This table lists the effective electron mass, isotopically pure lattice thermal conductivity at 300 K, density and mean nearest-neighbour distance of 9 crystals that contain oxygen, which I calculated with r2SCAN in VASP 6.6.1.

```
crystal,structure,electron mass (mₑ),"lattice thermal conductivity at 300 K, single isotopes (W/(m K))",density (g/cm³),mean nearest-neighbour distance (Å)
HfO2,P4_2/nmc,0.9,4,10.66,2.05
ZrHfO4,I4_1/a,0.9,3,8.30,2.05
Zr3HfO8,I-42m,0.9,4,7.16,2.06
AgBO2,I-42d,0.5,8,6.76,1.73
Sr6HfO8,Fm-3m,0.5,5,5.30,2.34
Sr6GeO8,Fm-3m,0.4,5,4.77,2.27
Sr6ZrO8,Fm-3m,0.5,5,4.71,2.35
MgSiO3,R3c,0.4,22,3.99,1.80
KAlC2O6,R-3,1.3,6,2.72,1.49
```

Most crystals with a higher density come out with a lower isotopically pure lattice thermal conductivity at 300 K. This does not hold for AgBO2 and Sr6ZrO8: AgBO2 has the higher density of the two, 6.76 g/cm³ against 4.71 g/cm³, and still the higher isotopically pure lattice thermal conductivity at 300 K, 8 W/(m K) against 5 W/(m K).

Of the crystals in the table, 4 contain hafnium. Their mean isotopically pure lattice thermal conductivity at 300 K is 4 W/(m K), while the others average 9 W/(m K). In this table MgSiO3 reaches the highest isotopically pure lattice thermal conductivity at 300 K, 22 W/(m K), while ZrHfO4 has the lowest isotopically pure lattice thermal conductivity at 300 K, 3 W/(m K).